### Table of density, band gap and volume per atom for crystals with the zinc-blende structure

For 13 crystals with the zinc-blende structure, density, band gap and volume per atom as calculated with rev-vdW-DF2 using CP2K 2026.2.

```
crystal	density (g/cm³)	band gap (eV)	volume per atom (Å³)
BN	3.5	4.57	5.951
AlSb	4.1	1.24	30.207
MoC	6.9	0.00	12.905
InSb	5.4	0.00	36.596
BSb	6.0	0.77	18.474
MgSe	3.1	2.29	27.232
InN	6.6	0.00	16.184
GaSb	5.3	0.00	30.212
LiCl	1.7	5.83	20.590
CdTe	5.5	0.48	36.197
HgTe	7.4	0.00	37.072
PbS	5.3	0.66	37.302
TaC	11.5	0.00	13.882
```

PbS tops the table in volume per atom with 37.302 Å³, and BN comes last with 5.951 Å³. Band gap and volume per atom show no clear relation in this table. Volume per atom rises steadily along BSb 18.474 Å³, AlSb 30.207 Å³, GaSb 30.212 Å³, InSb 36.596 Å³, where one element moves down its group.